Crystals that contain potassium: minimum direct gaps

We look at 8 crystals that contain potassium. The table gives their minimum direct gaps. The values were calculated in VASP 6.6.1 with PBEsol. Structure relaxation was done earlier, with PBE. The mean atomic mass was worked out from the formula. It is not a result of the calculations.

| crystal | structure | minimum direct gap (eV) | mean atomic mass (u) |
|---|---|---|---|
| K2Au2GeSe4 | Fddd | 1.258 | 95.63 |
| KBrO3 | R3m | 3.921 | 33.40 |
| KBr | rock salt | 4.167 | 59.50 |
| K3P | P6_3/mmc | 0.279 | 37.07 |
| KTi2BiO6 | Amm2 | 2.942 | 43.98 |
| RbKIBr | P4/mmm | 3.856 | 82.84 |
| K2BrCl | R-3m | 4.330 | 48.39 |
| K2Ag2GeSe4 | Fddd | 1.053 | 75.83 |

Compare the minimum direct gap with the mean atomic mass. No clear pattern appears. The minimum direct gap of KBrO3 is 3.921 eV, close to the 3.856 eV of RbKIBr. The mean atomic mass, however, is 33.40 u for KBrO3 and 82.84 u for RbKIBr. The minimum direct gap ranges from 0.279 eV for K3P to 4.330 eV for K2BrCl. Take the 4 crystals that contain bromine. Their minimum direct gap is 4.069 eV on average. The remaining crystals average 1.383 eV.